### Oxygen interstitials in crystals that contain oxygen, calculated defect formation energy and maximum shift of a host atom

The table below lists the defect formation energy and maximum shift of a host atom of 14 oxygen interstitials in crystals that contain oxygen, as calculated with MACE-MPA-0 in MACE.

\begin{tabular}{lrrrr}
\hline
crystal & crystal structure & defect & defect formation energy (eV) & max. shift of a host atom (Å) \\
\hline
CaSeO4 & P6\_222 & O interstitial, cell of 37 atoms & 1.630 & 1.29 \\
BaSrNb2O6 & Fm-3m & O interstitial, cell of 31 atoms & -1.927 & 1.08 \\
TiSi3O8 & C2/m & O interstitial, cell of 37 atoms & 3.508 & 0.95 \\
Y2CN2O2 & P6\_3/mmc & O interstitial, cell of 43 atoms & 0.069 & 0.93 \\
LuPO4 & I4\_1/amd & O interstitial, cell of 37 atoms & 2.474 & 0.84 \\
Zn3AlInO6 & R3m & O interstitial, cell of 34 atoms & 1.535 & 0.78 \\
NbPO5 & P4/nmm & O interstitial, cell of 29 atoms & 1.371 & 0.71 \\
MgZnO2 & R3m & O interstitial, cell of 29 atoms & 1.172 & 0.71 \\
Al2GaInO6 & R3 & O interstitial, cell of 41 atoms & 2.544 & 0.70 \\
LiNbO3 & R3c & O interstitial, cell of 41 atoms & 1.446 & 0.63 \\
BaTaSbO6 & P312 & O interstitial, cell of 28 atoms & 1.042 & 0.53 \\
In2CuO4 & spinel & O interstitial, cell of 29 atoms & 1.417 & 0.48 \\
Ba2LaNbO6 & C2/m & O interstitial, cell of 31 atoms & 0.434 & 0.47 \\
Y2Si2O7 & C2/m & O interstitial, cell of 34 atoms & 1.232 & 0.44 \\
\hline
\end{tabular}

Of the crystals listed, the O interstitial in CaSeO4 has the largest maximum shift of a host atom, at 1.29 Å, and the O interstitial in Y2Si2O7 the smallest, at 0.44 Å. No consistent connection is found between the defect formation energy and the maximum shift of a host atom of the crystals listed.